For 9 crystals of space group P4/mmm I calculated the Debye temperature, formation energy and Young's modulus with MACE-MPA-0, running the calculations in MACE. The table lists the results.

| crystal | elastic Debye temperature (K) | formation energy (eV/atom) | Young's modulus (GPa) |
|---|---|---|---|
| In2CoNi | 302 | 0.010 | 126 |
| MnFe5Co4 | 504 | -0.015 | 246 |
| Cu2AgAuSn2 | 168 | -0.020 | 48 |
| Mn2ZnFeC | 521 | -0.035 | 224 |
| Ta3Ru2W | 300 | -0.296 | 220 |
| HfTiC2 | 669 | -0.890 | 455 |
| Cs2GaAuI6 | 119 | -0.923 | 21 |
| YSc2AlN4 | 748 | -1.545 | 300 |
| Ba2Sn3PbO9 | 445 | -2.054 | 202 |

In this table YSc2AlN4 reaches the highest Debye temperature, 748 K, while Cs2GaAuI6 has the lowest Debye temperature, 119 K. I see a tendency for crystals with a higher Debye temperature to have a higher Young's modulus too, with some exceptions. Compare In2CoNi with Ta3Ru2W. With 302 K against 300 K, In2CoNi has a higher Debye temperature, yet its Young's modulus of 126 GPa is lower than the 220 GPa of Ta3Ru2W.